For 8 films with (110) faces, we calculated the electron affinity, band gap and ionisation energy with PBE+D3(BJ) in GPAW 26.7.0, and the results are listed in the table. Keep in mind that the structures were not relaxed with the same method: the relaxation was done with LDA.

| crystal | crystal structure | film | electron affinity (eV) | band gap (eV) | ionisation energy (eV) |
|---|---|---|---|---|---|
| BeSe(110) | zinc blende | 7.2 Å | 1.6 | 4.4 | 5.93 |
| MgO(110) | – | 8 Å, Mg at the surface | 2.6 | 2.8 | 5.44 |
| Si2N2O(110) | Cmc2_1 | 4.7 Å | 3.1 | 3.5 | 6.55 |
| SiO2(110) | rutile | 14.7 Å | 3.9 | 3.8 | 7.72 |
| GaSb(110) | zinc blende | 10.7 Å | 4.0 | 0.5 | 4.47 |
| Mg3Cd2O5(110) | – | 8 Å, Cd at the surface | 4.3 | 0.9 | 5.26 |
| ZnSnP2(110) | I-42d | 7.9 Å | 4.5 | 0.7 | 5.12 |
| SiS2(110) | I-42d | 5.7 Å | 4.5 | 2.1 | 6.62 |

As a rule, the crystals with a larger electron affinity have a smaller band gap, though the rule is not strict. A counterexample is SiS2(110), which has a larger electron affinity than GaSb(110) (4.5 eV against 4.0 eV) and still a band gap that is larger (2.1 eV against 0.5 eV). Here is a further case. Compare SiO2(110), whose electron affinity is 3.9 eV, with MgO(110), whose electron affinity is 2.6 eV. Although SiO2(110) has the larger electron affinity, its band gap of 3.8 eV is larger than the 2.8 eV found for MgO(110).